# Elemental crystals: calculated density and volume per atom

The following table gives the density and volume per atom of 17 elemental crystals, as calculated with revPBE+D3(BJ) in GPAW 26.7.0.

```json
[
  {"crystal": "Os (hcp)", "density (g/cm³)": 22.84, "volume per atom (Å³)": 13.8},
  {"crystal": "W (bcc)", "density (g/cm³)": 19.53, "volume per atom (Å³)": 15.6},
  {"crystal": "Ru (hcp)", "density (g/cm³)": 12.67, "volume per atom (Å³)": 13.2},
  {"crystal": "Ag (fcc)", "density (g/cm³)": 10.88, "volume per atom (Å³)": 16.5},
  {"crystal": "Mo (bcc)", "density (g/cm³)": 10.57, "volume per atom (Å³)": 15.1},
  {"crystal": "Nb (bcc)", "density (g/cm³)": 9.06, "volume per atom (Å³)": 17.0},
  {"crystal": "Fe (bcc)", "density (g/cm³)": 8.33, "volume per atom (Å³)": 11.1},
  {"crystal": "Zn (hcp)", "density (g/cm³)": 7.92, "volume per atom (Å³)": 13.7},
  {"crystal": "Te (P3_121)", "density (g/cm³)": 6.89, "volume per atom (Å³)": 30.8},
  {"crystal": "Zr (hcp)", "density (g/cm³)": 6.88, "volume per atom (Å³)": 22.0},
  {"crystal": "Se (P3_121)", "density (g/cm³)": 5.63, "volume per atom (Å³)": 23.3},
  {"crystal": "C (P6_3/mmc)", "density (g/cm³)": 3.56, "volume per atom (Å³)": 5.6},
  {"crystal": "Si (P6/mmm)", "density (g/cm³)": 3.30, "volume per atom (Å³)": 14.1},
  {"crystal": "Al (fcc)", "density (g/cm³)": 2.89, "volume per atom (Å³)": 15.5},
  {"crystal": "Si (diamond)", "density (g/cm³)": 2.37, "volume per atom (Å³)": 19.7},
  {"crystal": "Mg (hcp)", "density (g/cm³)": 1.90, "volume per atom (Å³)": 21.3},
  {"crystal": "B (P4/mmm)", "density (g/cm³)": 1.87, "volume per atom (Å³)": 9.6}
]
```

Among these crystals, C had the smallest volume per atom (5.6 Å³) and Te the largest (30.8 Å³). Ordering the crystals by density did not bring their volume per atom into any evident pattern. In these calculations density followed from two quantities, the mean atomic mass and the volume per atom. Dividing the first, in u, by the second, in Å³, and multiplying by 1.6605 yielded g/cm³. For Mg and B, the density nearly coincided (1.90 g/cm³ against 1.87 g/cm³), but the volume per atom did not (21.3 Å³ against 9.6 Å³).